## Mean nearest-neighbour distance and magnetocrystalline anisotropy per volume of crystals of three elements

This record gives calculated mean nearest-neighbour distance and magnetocrystalline anisotropy per volume for 8 crystals of three elements. The calculations were run in the unnamed plane-wave code with r2SCAN.

```
crystal   structure  mean nearest-neighbour distance (Å)  magnetic anisotropy per volume, positive for an easy axis (MJ/m³)
ZnFeCo2     Heusler                               2.4546                                                               0.00
MnNiSn     P6_3/mmc                               2.6057                                                               0.48
Fe6Ge2B       P-62m                               2.2618                                                               0.13
FeNiPd2      P4/mmm                               2.6375                                                               0.13
Fe6Si2B       P-62m                               2.2483                                                              -0.01
FeCu3Se4      P-43m                               2.3843                                                               0.00
BaMnF6         R-3m                               1.9314                                                              -0.06
Sc2AlCo      P4/mmm                               2.7925                                                               0.09
```

In most cases, the crystals with the higher magnetocrystalline anisotropy per volume also showed the larger mean nearest-neighbour distance. Against the tendency, MnNiSn shows a higher magnetocrystalline anisotropy per volume than Sc2AlCo (0.48 MJ/m³ vs. 0.09 MJ/m³), while its mean nearest-neighbour distance is smaller (2.6057 Å vs. 2.7925 Å). Comparing Fe6Ge2B with ZnFeCo2 gave one more exception. For Fe6Ge2B, the magnetocrystalline anisotropy per volume was higher (0.13 MJ/m³ as opposed to 0.00 MJ/m³), whereas the mean nearest-neighbour distance was smaller (2.2618 Å as opposed to 2.4546 Å). The magnetocrystalline anisotropy per volume was highest for MnNiSn (0.48 MJ/m³) and lowest for BaMnF6 (-0.06 MJ/m³).